Ionisation energy, minimum direct gap, surface energy and electron affinity of films with (100) faces from calculation

The ionisation energy, minimum direct gap, surface energy and electron affinity in this table belong to 11 films with (100) faces and result from calculations with PBE in the unnamed code.

```
crystal          crystal structure    film  ionisation energy (eV)  minimum direct gap (eV)  surface energy (J/m²)  electron affinity (eV)
CaH2(100)                     Pnma  14.8 Å                   5.348                     3.41                   0.54                   2.219
Y2ScInN4(100)                I-4m2   9.6 Å                   3.628                     1.10                   0.86                   2.527
Sc3Al2N5(100)                 C2/m   3.5 Å                   4.825                     0.90                   1.98                   3.929
In2SbAs(100)                 P-4m2   6.8 Å                   4.638                     0.53                   0.41                   4.327
GaIn4As5(100)                 Imm2   6.5 Å                   4.928                     0.71                   0.49                   4.389
Ga6Sb2AsP3(100)                 C2   6.1 Å                   5.111                     0.54                   0.53                   4.573
ZnSnN2(100)                 Pca2_1   5.9 Å                   5.074                     0.59                   1.02                   4.613
InHO2(100)                  Pmn2_1  11.7 Å                   6.344                     1.50                   1.11                   4.856
Al4GaP5(100)                  Imm2   5.8 Å                   5.554                     0.64                   0.93                   5.099
SnSiO4(100)                    I-4  13.1 Å                   7.990                     2.52                   0.73                   5.482
SnO2(100)                   rutile  12.1 Å                   7.961                     1.30                   1.06                   6.658
```

You can see a tendency for the electron affinity to be larger where the ionisation energy is higher. Compare CaH2(100) and In2SbAs(100): the ionisation energy is 5.348 eV for CaH2(100) and 4.638 eV for In2SbAs(100), while the electron affinity is 2.219 eV and 4.327 eV. So CaH2(100) has the higher ionisation energy but a smaller electron affinity. The 3 crystals that contain oxygen have a mean ionisation energy of 7.432 eV. The others average 4.888 eV. SnSiO4(100) has the highest ionisation energy in the table, 7.990 eV, and Y2ScInN4(100) has the lowest, 3.628 eV.